Here are 17 crystals that contain nitrogen. The columns show densities of states near the Fermi level. These are calculated values. The method is PBE, and the program is FLEUR MaX-R8.1. A separate method was used for the structures. They were relaxed with LDA first. The mean atomic mass is known from the formula alone. The calculations do not produce it.

| crystal | DOS within 0.2 eV of the Fermi level (states/eV per atom) | mean atomic mass (u) |
|---|---|---|
| Ti5CN4 (R-3m) | 0.370 | 30.7 |
| TiN (NiAs type) | 0.344 | 30.9 |
| Mn3NiN (Pm-3m) | 1.149 | 47.5 |
| Mn3GaN (Pm-3m) | 0.619 | 49.7 |
| Zr5CN4 (R-3m) | 0.303 | 52.4 |
| ZrN (rock salt) | 0.322 | 52.6 |
| ZrNb4N5 (R-3m) | 0.464 | 53.3 |
| NbMoN2 (P6_3/mmc) | 0.312 | 54.2 |
| LaSc3N (Pm-3m) | 1.244 | 57.6 |
| Mo4N3 (I4/mmm) | 0.870 | 60.8 |
| TaNbVN3 (P3m1) | 0.114 | 61.1 |
| TaNb4N5 (R-3m) | 0.453 | 62.3 |
| TaNb2CN2 (Immm) | 0.420 | 67.8 |
| ZrWSiN (R3m) | 0.605 | 79.3 |
| TaN (P-62m) | 0.091 | 97.5 |
| InBi3N4 (Pm-3m) | 0.195 | 99.7 |
| W4N3 (I4/mmm) | 0.670 | 111.1 |

Compare the density of states near the Fermi level with the mean atomic mass. No clear pattern appears. The top value of the density of states near the Fermi level belongs to LaSc3N: 1.244 states/eV per atom. The bottom value belongs to TaN: 0.091 states/eV per atom.